The table below lists the work function and density of states near the Fermi level of 14 films that contain tantalum, as calculated with PBE in CP2K. All crystal structures had been relaxed with PBEsol before the present calculations were made.

| crystal | crystal structure | film | work function (eV) | DOS within 0.2 eV of the Fermi level (states/eV per atom) |
|---|---|---|---|---|
| TaCrO4(010) | Cmmm | 9.8 Å | 5.430 | 0.135 |
| ZrTaC2(10-10) | R-3m | 3.7 Å | 3.184 | 0.353 |
| TaNbP2(010) | Pmm2 | 14.9 Å | 4.840 | 0.394 |
| TaP4(001) | C2/c | 11.1 Å | 5.085 | 0.395 |
| Ta5NbN6(10-10) | P-62m | 9.0 Å | 4.718 | 0.440 |
| Ta5As4(110) | I4/m | 6.9 Å | 3.953 | 0.453 |
| Ta2Nb2PN3(10-10) | – | 10 Å, P at the surface | 4.979 | 0.462 |
| TaWSi3Ge(010) | Amm2 | 9.2 Å | 4.432 | 0.565 |
| HfTaNbSi6(001) | – | 13 Å, Hf at the surface | 3.516 | 0.575 |
| TaW(010) | Cmmm | 11.4 Å | 4.787 | 0.785 |
| TaNbC(11-20) | P3m1 | 4.7 Å | 3.578 | 0.797 |
| TaNbW2Mo2(010) | Amm2 | 6.8 Å | 4.773 | 0.897 |
| Ta2NbN3(10-10) | P-62m | 4.5 Å | 4.657 | 0.970 |
| Ta2WMo2(010) | Fmmm | 4.6 Å | 4.775 | 1.213 |

The largest work function in the table belongs to TaCrO4(010) (5.430 eV). The smallest belongs to ZrTaC2(10-10) (3.184 eV). The values of density of states near the Fermi level do not follow those of work function in any recognizable pattern here.